# Project table of crystals that contain cadmium with elastic constant C44, density, elastic constant C33 and shear modulus

For this entry we calculated the elastic constant C44, density, elastic constant C33 and shear modulus of 17 crystals that contain cadmium, using PET-OMat-S as implemented in UPET.

```
crystal      structure  C44 (GPa)  density (g/cm³)  C33 (GPa)  shear modulus (GPa)
Li2CdGeTe4       I-42m      14.98            4.612         33                11.81
Zn2CdHgTe4         I-4      23.79            6.028         51                17.25
MgCd3Hg3Te7        R3m      11.49            6.057         58                13.21
ZnCd3Te3Se         R3m      13.22            5.439         69                15.00
Cd2TeS            P3m1      11.39            5.142         71                13.63
MgCd4Se5           R3m      13.50            4.925         74                15.44
BeCd2Te3          P3m1      14.87            5.399         81                15.93
Cd6TeS5           P3m1      14.38            4.808         83                16.40
CdPb2Te2Se      I4/mmm      13.24            7.359         90                19.23
Be2CdHgTe4        P3m1      15.56            5.968         90                18.17
Zn2CdSe3        P6_3mc      19.24            5.179         99                21.61
Cd3CoNi3Ag        P4mm      44.94            9.202        110                25.28
Zn3Cd2SeS4         R3m      18.27            4.507        115                22.62
Be3Cd2TeS4         R3m      24.91            4.202        150                25.22
Sr2Cd5Pt5        P-6m2      26.44           10.863        159                31.11
ZnCdO2             R3m      22.50            5.966        194                28.19
Mg4CdCoO6        P-3m1      65.40            4.884        290                81.30
```

The shear modulus and the elastic constant C33 mostly rise together here, with a few crystals out of step. For Zn2CdHgTe4 and Cd2TeS the rule breaks down. The shear modulus is 17.25 GPa for Zn2CdHgTe4 and 13.63 GPa for Cd2TeS, while the elastic constant C33 is 51 GPa for Zn2CdHgTe4 and 71 GPa for Cd2TeS, so the elastic constant C33 of Zn2CdHgTe4 is lower.